# Table of maximum atomic spin moments for crystals of space group Cmmm

Calculations with PBEsol in GPAW gave the maximum atomic spin moments of the 10 crystals of space group Cmmm shown below. The geometries come from an earlier relaxation with PBE. The column of mean atomic mass derives from composition alone.

| crystal | mean atomic mass (u) | max. spin moment of an atom (μB) |
|---|---|---|
| CoNiF4 | 32.3 | 2.55 |
| CoNiCu2 | 61.2 | 1.64 |
| FeSnF4 | 41.8 | 3.56 |
| Fe5Pt2Os | 107.5 | 2.64 |
| Mn2Ni2N | 48.3 | 2.64 |
| CdFe4PbB4 | 58.6 | 1.11 |
| BaSr2Ru3O9 | 50.7 | 1.15 |
| CrMoO4 | 35.3 | 2.40 |
| TiVO4 | 27.1 | 0.92 |
| FeCoF4 | 31.8 | 3.65 |

FeCoF4 shows the largest maximum atomic spin moment of the set, 3.65 μB, and TiVO4 the smallest, 0.92 μB. Knowing the maximum atomic spin moment of a crystal in this table says little about its mean atomic mass. Crystals that contain fluorine, 3 in number, show a mean maximum atomic spin moment of 3.25 μB, while the others show 1.79 μB.